Crystals that contain tellurium and their effective electron mass and band gap

The following table gives the effective electron mass and band gap of 9 crystals that contain tellurium, as calculated with mBJ in VASP. These calculations were performed on structures relaxed in advance with HSE06.

```
crystal,structure,electron mass (mₑ),band gap (eV)
CuAgHgSiTe4,I-4,0.088,0.5
Ag2HgSiTe3Se,Cm,0.143,0.7
AlAgTe2,I-42d,0.183,2.0
Ag2HgSiTe3S,Cm,0.190,1.0
GePbTe2,Pm,0.204,0.9
Ge3PbTe4,R3m,0.232,0.8
Al5Sb3Te3,Pmm2,0.240,1.2
LiAl2AgTe4,I-4,0.248,2.6
BeTe,zinc blende,0.401,2.7
```

A tendency was apparent for the band gap to be larger in crystals whose effective electron mass was larger. A comparison of Ge3PbTe4 and AlAgTe2 gave a contrary result: Ge3PbTe4 had a larger effective electron mass (0.232 mₑ, against 0.183 mₑ for AlAgTe2), but its band gap was smaller (0.8 eV, against 2.0 eV). A mean band gap of 0.7 eV was found for the 3 crystals that contain silicon, and one of 1.7 eV for the rest.